### Young's modulus, bulk modulus and band gap across crystals that contain selenium

The table below lists the Young's modulus, bulk modulus and band gap of 7 crystals that contain selenium. All values were calculated with PBEsol in Quantum ESPRESSO.

<table>
<tr><th>crystal</th><th>structure</th><th>Young's modulus (GPa)</th><th>bulk modulus (GPa)</th><th>band gap (eV)</th></tr>
<tr><td>Cd4TeSe3</td><td>P-43m</td><td>40</td><td>49</td><td>0.384</td></tr>
<tr><td>NaLiSe</td><td>half-Heusler</td><td>33</td><td>29</td><td>2.479</td></tr>
<tr><td>Ca3SeS2</td><td>P-6m2</td><td>88</td><td>57</td><td>1.744</td></tr>
<tr><td>BaPbSe2</td><td>P4/mmm</td><td>58</td><td>45</td><td>0.988</td></tr>
<tr><td>AlHgAsSe</td><td>R3m</td><td>67</td><td>61</td><td>0.186</td></tr>
<tr><td>ZnCdTeSe</td><td>Pmm2</td><td>51</td><td>52</td><td>0.477</td></tr>
<tr><td>Sr4SeO3</td><td>Pm-3m</td><td>112</td><td>68</td><td>2.474</td></tr>
</table>

The band gap ranges from 0.186 eV for AlHgAsSe to 2.479 eV for NaLiSe. In this table, the band gap and the bulk modulus show no clear relation. NaLiSe and Sr4SeO3 have nearly the same band gap, at 2.479 eV and 2.474 eV. Their bulk moduli, however, differ clearly: 29 GPa and 68 GPa.